The table below lists the volume per atom, formation energy, Debye temperature and Young's modulus of 19 crystals that contain arsenic, as calculated with PET-OMAD-S in UPET 0.3.1. Calculations of this kind do not show whether all of these crystals can be made, and some of them exist only on paper.

| crystal | structure | volume per atom (Å³) | formation energy (eV/atom) | elastic Debye temperature (K) | Young's modulus (GPa) |
|---|---|---|---|---|---|
| B4Sb3As | P-43m | 16.7 | 0.3013 | 453.56 | 181 |
| Hg2BiSbAs2 | Pc | 26.7 | 0.0698 | 111.37 | 24 |
| ZnSiSbAs | I2_12_12_1 | 24.1 | -0.0342 | 302.20 | 88 |
| Ag3AsS4 | I-42m | 21.9 | -0.0713 | 195.32 | 37 |
| Ga2In2AsN3 | R3m | 16.0 | -0.1066 | 331.90 | 106 |
| In7Sb4As3 | Cm | 31.7 | -0.1141 | 199.35 | 53 |
| ZnSnAs2 | I-42d | 25.1 | -0.1480 | 260.09 | 75 |
| Al2In2BiAs3 | Amm2 | 27.5 | -0.1678 | 226.20 | 60 |
| Al2Ga2In4Sb3As5 | Cm | 27.7 | -0.1820 | 244.42 | 67 |
| In5As4P | R3m | 27.7 | -0.1947 | 240.05 | 67 |
| In2CuAsTe2 | I-4m2 | 29.3 | -0.2079 | 200.12 | 53 |
| Ga4SbAs3 | P-43m | 24.1 | -0.2452 | 294.72 | 89 |
| AlGa2InAs4 | Cm | 24.1 | -0.2989 | 290.47 | 82 |
| Al3In3As5P | P3m1 | 25.0 | -0.3014 | 285.55 | 75 |
| MoSiAs | P4/nmm | 15.1 | -0.3679 | 409.08 | 177 |
| BaCd2As2 | P-3m1 | 26.8 | -0.6237 | 223.94 | 66 |
| TaNb5As6 | P-6m2 | 17.1 | -0.7161 | 405.91 | 223 |
| KSn2AsBr2 | P-6m2 | 29.9 | -0.7678 | 161.94 | 29 |
| Ba2Mg4SbAs3 | Cm | 27.8 | -0.8861 | 284.70 | 72 |

- Looking at the Debye temperature column, B4Sb3As stands at the top with 453.56 K, whereas Hg2BiSbAs2, at 111.37 K, has the lowest Debye temperature of the table.
- Comparing the columns shows that a higher Debye temperature mostly accompanies a higher Young's modulus, even if the pattern has exceptions.
- The comparison between ZnSnAs2 and Ba2Mg4SbAs3 departs from this pattern, since ZnSnAs2 has the higher Young's modulus, 75 GPa against 72 GPa, while its Debye temperature is lower, 260.09 K against 284.70 K.